The values in this table are calculated volume per atom and density of states near the Fermi level for 10 crystals that contain arsenic, obtained with LDA as implemented in CP2K. The mean atomic mass is taken from the formula rather than from the calculations.

<table>
<tr><th>crystal</th><th>volume per atom (Å³)</th><th>mean atomic mass (u)</th><th>DOS within 0.2 eV of the Fermi level (states/eV per atom)</th></tr>
<tr><td>Ga2AsN (P3m1)</td><td>16.323</td><td>57</td><td>0.1</td></tr>
<tr><td>Al2GaAs3 (Immm)</td><td>17.985</td><td>58</td><td>0.5</td></tr>
<tr><td>BAsC2 (Pmm2)</td><td>8.902</td><td>27</td><td>0.0</td></tr>
<tr><td>AlSb2As3 (I-4m2)</td><td>27.378</td><td>83</td><td>0.3</td></tr>
<tr><td>AlAs (NiAs type)</td><td>17.622</td><td>51</td><td>0.2</td></tr>
<tr><td>CdSiAs2 (P3m1)</td><td>23.860</td><td>73</td><td>0.4</td></tr>
<tr><td>Al2Ga2AsN3 (Pm)</td><td>13.062</td><td>39</td><td>0.0</td></tr>
<tr><td>InAs (C2/m)</td><td>21.416</td><td>95</td><td>0.5</td></tr>
<tr><td>ZrAs (rock salt)</td><td>19.308</td><td>83</td><td>0.5</td></tr>
<tr><td>ZnCoAsBr (R3m)</td><td>19.189</td><td>70</td><td>0.4</td></tr>
</table>

A higher mean atomic mass is, as a rule, accompanied by a higher density of states near the Fermi level. AlSb2As3 departs from this pattern relative to Al2GaAs3. Its mean atomic mass is higher, 83 u against 58 u, while its density of states near the Fermi level is lower, 0.3 states/eV per atom against 0.5 states/eV per atom. The mean atomic mass hardly differs between Ga2AsN (57 u) and Al2GaAs3 (58 u), while the density of states near the Fermi level does: 0.1 states/eV per atom against 0.5 states/eV per atom. LDA tends to underestimate volumes slightly, which makes the calculated densities slightly too high.